## Table of volume per atom and density for crystals of three elements

We ran PBE calculations in the unnamed plane-wave code on 8 crystals of three elements, and the table shows the resulting volume per atom and density. Unlike the other columns, the mean atomic mass comes straight from the formula rather than from the calculations.

```
crystal,volume per atom (Å³),mean atomic mass (u),density (g/cm³)
TaBC2 (R3m),10.5,54,8.5
Ba3Zr2Te7 (I4/mmm),37.9,124,5.4
MnAuSb (I-4m2),22.3,125,9.3
Ni2SiAs (Pmn2_1),13.3,55,6.9
Na2InPb (P6_3/mmc),31.5,92,4.8
Cd3Ni3Au2 (Pmmm),16.0,113,11.7
ZrW2N3 (P3m1),13.0,83,10.7
Al2CuMo2 (I4mm),14.7,62,7.0
```

The volume per atom and the mean atomic mass broadly move together here, with a larger volume per atom typically paired with a higher mean atomic mass. Ba3Zr2Te7 and MnAuSb break the pattern: Ba3Zr2Te7 has the larger volume per atom of the two (37.9 Å³ versus 22.3 Å³), and still its mean atomic mass (124 u) is lower than that of MnAuSb (125 u). Ba3Zr2Te7 shows the largest volume per atom in this set, 37.9 Å³, and TaBC2 the smallest, 10.5 Å³.